### Table: degree of spin polarisation near the Fermi level, density of states near the Fermi level and net spin moment per atom of crystals that contain iridium

Here are degree of spin polarisation near the Fermi level, density of states near the Fermi level and net spin moment per atom for 8 crystals that contain iridium. None of these are measured. They were calculated with SCAN in VASP. The structures used here come from an earlier relaxation with PBEsol.

| crystal | structure | degree of spin polarisation (%) | DOS within 0.2 eV of the Fermi level (states/eV per atom) | net moment per atom (μB) |
|---|---|---|---|---|
| CoIr | P-3m1 | 4.97 | 0.9 | 0.97 |
| VCo2Ir2Ge | P-6m2 | 11.19 | 0.8 | 0.56 |
| NdIr3B2 | P6/mmm | 19.12 | 0.1 | 0.55 |
| Co3Ir | Cu3Au type | 29.77 | 0.8 | 1.56 |
| Al2CoIr | P4/mmm | 33.99 | 0.2 | 0.10 |
| Fe2NiIr | P2/m | 40.82 | 0.9 | 1.64 |
| Ir2Pb2O5 | P4/mmm | 48.03 | 0.5 | 0.18 |
| Sr2IrS2O2 | I4/mmm | 63.83 | 0.4 | 0.14 |

- Sort the crystals by net spin moment per atom. The density of states near the Fermi level then mostly rises along the list. So a larger net spin moment per atom tends to go with a higher density of states near the Fermi level.
- Compare NdIr3B2 with Sr2IrS2O2. NdIr3B2 has the larger net spin moment per atom: 0.55 μB against 0.14 μB. Its density of states near the Fermi level is lower, though: 0.1 states/eV per atom against 0.4 states/eV per atom.
- The net spin moment per atom of VCo2Ir2Ge is 0.56 μB. For NdIr3B2, it is 0.55 μB, nearly the same. But the density of states near the Fermi level values are 0.8 states/eV per atom and 0.1 states/eV per atom.